# Ionisation energy and band gap of films with (001) faces

This entry collects ionisation energy and band gap for 6 films with (001) faces. None of the values is measured: I calculated all of them in CP2K 2026.2 with PBE+D4. Before these calculations I relaxed the crystal structures with a different method, PBEsol.

```
crystal      crystal structure    film  ionisation energy (eV)  band gap (eV)
Na2S(001)                 Pnma  12.5 Å                     3.9           1.87
SrO(001)             rock salt  12.8 Å                     3.5           2.67
AlN(001)             rock salt  10.1 Å                     4.9           3.56
Li2HIO(001)               Pnma   9.7 Å                     5.8           3.88
CsCNO(001)                Pnma  11.2 Å                     5.6           4.51
KF(001)              rock salt  16.0 Å                     6.0           5.36
```

I find the largest band gap for KF(001) and the smallest for Na2S(001), at 5.36 eV and 1.87 eV respectively. I see a general tendency for the band gap to be larger in crystals whose ionisation energy is higher. Compare Na2S(001) and SrO(001). Although the ionisation energy of Na2S(001) (3.9 eV) is higher than that of SrO(001) (3.5 eV), the band gap of Na2S(001) (1.87 eV) is smaller than that of SrO(001) (2.67 eV).